## Density and longitudinal speed of sound in a set of crystals that contain niobium

This table covers density and longitudinal speed of sound for 10 crystals that contain niobium. The numbers come from calculations. They were run in UPET with PET-MAD-S 1.6.

| crystal | structure | density (g/cm³) | longitudinal speed of sound (km/s) |
|---|---|---|---|
| NbMoSi3C5 | Cm | 4.77 | 7.9 |
| TiNbCN | I-4m2 | 6.56 | 8.4 |
| TiNbN2 | Pmm2 | 6.84 | 8.9 |
| TiNbN2 | P-3m1 | 6.95 | 8.5 |
| Nb2V2CN3 | P3m1 | 7.19 | 8.8 |
| Nb4As3C | P3m1 | 7.91 | 6.3 |
| Nb6SnPb | Pm-3 | 9.66 | 4.7 |
| ZrHf2NbN4 | P-6m2 | 10.86 | 6.6 |
| TaNbN2 | P-3m1 | 11.77 | 6.6 |
| TaNbW2 | Pmmm | 15.76 | 4.2 |

Compare the density with the longitudinal speed of sound. Crystals with a higher density mostly have a lower longitudinal speed of sound. This is a tendency, not a rule. An exception is Nb2V2CN3 compared with NbMoSi3C5. Its density is higher: 7.19 g/cm³ versus 4.77 g/cm³. Its longitudinal speed of sound is higher: 8.8 km/s versus 7.9 km/s. TaNbW2 has the highest density in the table, at 15.76 g/cm³. NbMoSi3C5 has the lowest, at 4.77 g/cm³. Calculations like these leave one question open. Can each crystal actually be made? They do not say, and some crystals here are only predicted.